## Table of mean nearest-neighbour distance, density and formation energy for crystals that contain titanium

Here we collect the mean nearest-neighbour distance, density and formation energy of 9 crystals that contain titanium. The values come from calculations with r2SCAN, run in VASP. The mean atomic mass is not a calculated result. It follows from the formula.

```
crystal              mean atomic mass (u)  mean nearest-neighbour distance (Å)  density (g/cm³)  formation energy (eV/atom)
Zr2TiSnO8 (C222)                       40                                2.009              4.9                     −3.1492
Ti4Si3Ge (P2/m)                        44                                2.614              4.9                     −0.5086
Ti2Cr2CuAgS8 (Imm2)                    45                                2.358              4.1                     −1.1044
ZrTiSi2 (Pmm2)                         49                                2.650              4.9                     −0.5185
Ti2SnPbO6 (P4/mmm)                     52                                2.127              7.1                     −2.4778
LuTi2BiO6 (P4/mmm)                     58                                2.099              8.0                     −2.6535
La2TiPbO6 (R-3)                        63                                2.108              7.0                     −3.0977
TiTa2Nb3N6 (P3m1)                      64                                2.210             10.0                     −1.4132
HfTi5Ge4 (P4/m)                        71                                2.607              7.1                     −0.7017
```

The smallest mean nearest-neighbour distance belongs to Zr2TiSnO8 (2.009 Å). The largest belongs to ZrTiSi2 (2.650 Å). There is a trend between the formation energy and the mean nearest-neighbour distance. Crystals with a higher formation energy mostly show a larger mean nearest-neighbour distance. Ti4Si3Ge and ZrTiSi2 break the pattern. The formation energy is −0.5086 eV/atom for Ti4Si3Ge and −0.5185 eV/atom for ZrTiSi2. The mean nearest-neighbour distance is 2.614 Å for Ti4Si3Ge and 2.650 Å for ZrTiSi2, so that of Ti4Si3Ge is smaller.